## Values of volume per atom and Debye temperature calculated for crystals of space group C2 that contain oxygen

Calculations with PBEsol, carried out in VASP, provided the volume per atom and Debye temperature of the 9 crystals of space group C2 that contain oxygen given in the table.

| crystal | volume per atom (Å³) | elastic Debye temperature (K) |
|---|---|---|
| In3Cu5O4 | 16.146 | 134.7 |
| CsRb3O4 | 22.670 | 176.3 |
| Sn2CO6 | 11.781 | 245.1 |
| Rb2NaTi2AgO6 | 14.996 | 247.0 |
| AlB2BiO6 | 14.087 | 282.1 |
| B3SbO6 | 11.138 | 446.5 |
| Sc2AlInSi4O14 | 11.146 | 576.9 |
| Si2CO6 | 10.367 | 692.5 |
| Li4ZrTiO6 | 9.239 | 699.8 |

Of the crystals listed, CsRb3O4 has the largest volume per atom (22.670 Å³) and Li4ZrTiO6 the smallest volume per atom (9.239 Å³). In general, a larger volume per atom is accompanied by a lower Debye temperature. An exception to this trend is CsRb3O4: its volume per atom is larger than that of In3Cu5O4 (22.670 Å³ vs 16.146 Å³), yet its Debye temperature is higher (176.3 K vs 134.7 K).